**Calculated net spin moment per atom and layer spacing for sheets that contain iodine**

Below are 8 sheets that contain iodine with their net spin moment per atom and layer spacing. Each value was calculated in VASP with rev-vdW-DF2.

```
crystal	form	net moment per atom (μB)	layer spacing (Å)
CoI2	turned 180°, I over I	0.333	6.8908
MnI2	2 layers	1.667	6.7971
Na2ReI6	2 layers	0.333	6.4798
NiI2	4 layers	0.657	6.5245
Cr2SbIBr2	2 layers	1.119	7.8399
NiIBr	4 layers	0.659	6.2839
FeI2	4 layers	1.333	6.7241
MnNiI2Cl2	2 layers	1.152	6.2241
```

Among these crystals, the layer spacing of Cr2SbIBr2 is largest, at 7.8399 Å. The layer spacing of MnNiI2Cl2 is smallest, at 6.2241 Å. The layer spacing does not follow the net spin moment per atom in any clear way in these data. Of the crystals listed, 3 contain nickel. On average their layer spacing is 6.3442 Å. The other crystals average 6.9463 Å.